Distance to the site's neighbours and change in volume per atom of point defects in crystals that contain antimony

Entries: 9 point defects in crystals that contain antimony. For each, distance to the site's neighbours and change in volume per atom as calculated with LDA (unnamed code).

```
crystal      crystal structure                                             defect  mean distance to neighbours (Å)  change in volume (%)
GaInSbAs                   R3m                         Be-doped, cell of 28 atoms                             2.38                 -2.74
Al3Ga3Sb5As                 Cm                         Ge-doped, cell of 24 atoms                             2.43                 -2.07
AuSb2                     Pa-3                         Li-doped, cell of 24 atoms                             2.69                 -1.19
Ga3BSbP3                  Pmm2                         Si-doped, cell of 32 atoms                             2.24                  0.06
Al2InBSb4                  R3m                         Be-doped, cell of 32 atoms                             2.53                  0.32
Nb3Sb                 P4_2/mmc  12.5% Pb, −2.4% biaxial strain in the (001) plane                             2.91                  0.53
Ga3InSb4                   R3m                         Hg-doped, cell of 32 atoms                             2.71                  0.75
GaIn3SbP3                  R3m                         Cd-doped, cell of 32 atoms                             2.57                  0.96
Li3Sb                 P6_3/mmc                                           4.17% Mg                             2.93                  0.96
```

Where the distance to the site's neighbours is larger, the change in volume per atom is mostly larger too. Counterexample: distance to the site's neighbours of Nb3Sb with 12.5% Pb is larger than that of Cd-doped GaIn3SbP3 (2.91 Å, 2.57 Å), yet the change in volume per atom of Nb3Sb with 12.5% Pb is smaller (0.53 %, 0.96 %). The 5 crystals that contain gallium average 2.47 Å in distance to the site's neighbours. The others average 2.77 Å.